# Calculated minimum direct gap, electron affinity and ionisation energy for films that contain oxygen

Using the unnamed code with HSE06, we calculated the minimum direct gap, electron affinity and ionisation energy of 13 films that contain oxygen. The table summarises these values. The crystal structures were not relaxed with the same method. That step had already been done with r2SCAN.

| crystal | crystal structure | film | minimum direct gap (eV) | electron affinity (eV) | ionisation energy (eV) |
|---|---|---|---|---|---|
| Ba2Sr2P2O(100) | I4/mmm | 9.6 Å | 1.11 | 1.3 | 2.457 |
| LiNbO2(11-20) | P6_3/mmc | 7.2 Å | 1.01 | 2.3 | 3.265 |
| Th2CeO6(001) | Immm | 5.8 Å | 3.11 | 1.7 | 4.846 |
| NaCoO2(11-20) | R-3m | 10.1 Å | 2.60 | 2.4 | 4.883 |
| LaYO3(11-20) | P-3m1 | 7.5 Å | 3.88 | 1.1 | 4.938 |
| ScGaCu2O4(11-20) | P-3m1 | 7.7 Å | 2.37 | 2.6 | 4.943 |
| La3LuO6(010) | Cm | 3.8 Å | 4.01 | 1.1 | 4.998 |
| CaRu2O6(11-20) | P-31m | 5.2 Å | 0.73 | 4.6 | 5.332 |
| ZrO2(101) | P4_2/nmc | 5.9 Å | 5.56 | 2.4 | 7.595 |
| ZrTiO4(100) | Pmma | 7.8 Å | 4.48 | 3.7 | 7.672 |
| NbVO5(010) | Cm | 7.4 Å | 3.53 | 4.6 | 8.087 |
| ThHfSi2O8(100) | I-4m2 | 6.9 Å | 5.77 | 2.5 | 8.098 |
| HfO2(110) | P4_2/mnm | 13.8 Å | 5.48 | 3.1 | 8.421 |

Crystals with a larger electron affinity mostly have a higher ionisation energy as well, although this is a tendency rather than a strict rule. An exception appears with CaRu2O6(11-20) and ThHfSi2O8(100). The ionisation energy of CaRu2O6(11-20) is lower (5.332 eV, against 8.098 eV for ThHfSi2O8(100)), even though CaRu2O6(11-20) has the larger electron affinity (4.6 eV, against 2.5 eV). A similar case involves LiNbO2(11-20) and La3LuO6(010). Comparing the two, LiNbO2(11-20) has the larger electron affinity at 2.3 eV, whereas La3LuO6(010) has 1.1 eV. Even so, the ionisation energy of LiNbO2(11-20) is lower than that of La3LuO6(010), 3.265 eV against 4.998 eV.